### Films that contain gallium, computed ionisation energy, electron affinity and band gap

The table lists ionisation energy, electron affinity and band gap for 7 films that contain gallium. All values were calculated with r2SCAN+rVV10 in the unnamed code. Before these calculations, the structures had been relaxed with r2SCAN.

| crystal | crystal structure | film | ionisation energy (eV) | electron affinity (eV) | band gap (eV) |
|---|---|---|---|---|---|
| GaInAg2Se4(100) | I-4 | 15.0 Å | 5.9 | 5.247 | 0.655 |
| Al2Ga2AsP3(010) | Cm | 5.9 Å | 5.7 | 5.003 | 0.710 |
| AlGa2InSb4(11-20) | R3m | 6.6 Å | 4.9 | 4.639 | 0.286 |
| Ga2In3As5(11-20) | R3m | 8.4 Å | 5.2 | 3.915 | 1.287 |
| AlGaO3(010) | Cc | 11.2 Å | 7.4 | 3.765 | 3.635 |
| Al2GaIn2As5(11-20) | R3m | 4.1 Å | 5.6 | 3.598 | 2.027 |
| GaIn3P4(010) | Cm | 4.1 Å | 5.7 | 3.568 | 2.104 |

GaInAg2Se4(100) has the largest electron affinity in the table, 5.247 eV. The smallest electron affinity belongs to GaIn3P4(010), with 3.568 eV. Crystals with a larger band gap mostly have a smaller electron affinity. GaInAg2Se4(100) and AlGa2InSb4(11-20) break the trend. The band gap is larger for GaInAg2Se4(100) (0.655 eV) than for AlGa2InSb4(11-20) (0.286 eV). The electron affinity is larger for GaInAg2Se4(100) (5.247 eV) than for AlGa2InSb4(11-20) (4.639 eV).